# Calculated longitudinal speed of sound, Young's modulus, lattice parameter a and Debye temperature of crystals with the wurtzite structure

Using SevenNet, SevenNet-l3i5 calculations were carried out for 8 crystals with the wurtzite structure. The table holds their calculated longitudinal speed of sound, Young's modulus, lattice parameter a and Debye temperature.

| crystal | longitudinal speed of sound (km/s) | Young's modulus (GPa) | a (Å) | elastic Debye temperature (K) |
|---|---|---|---|---|
| InAs | 3.838 | 56 | 4.377 | 216.06 |
| CuI | 3.231 | 37 | 4.276 | 171.29 |
| CuBr | 3.384 | 27 | 4.020 | 162.61 |
| SiGe | 5.686 | 98 | 3.951 | 376.30 |
| AlP | 7.782 | 106 | 3.889 | 507.51 |
| TaAs | 4.474 | 94 | 3.347 | 221.51 |
| GaN | 7.132 | 241 | 3.214 | 583.36 |
| MoN | 6.431 | 131 | 2.992 | 363.66 |

Crystals with a higher Young's modulus mostly had a smaller lattice parameter a. An exception appeared between InAs and CuBr. The Young's modulus was 56 GPa for InAs and 27 GPa for CuBr, but the lattice parameter a was 4.377 Å and 4.020 Å, so the lattice parameter a of InAs was larger.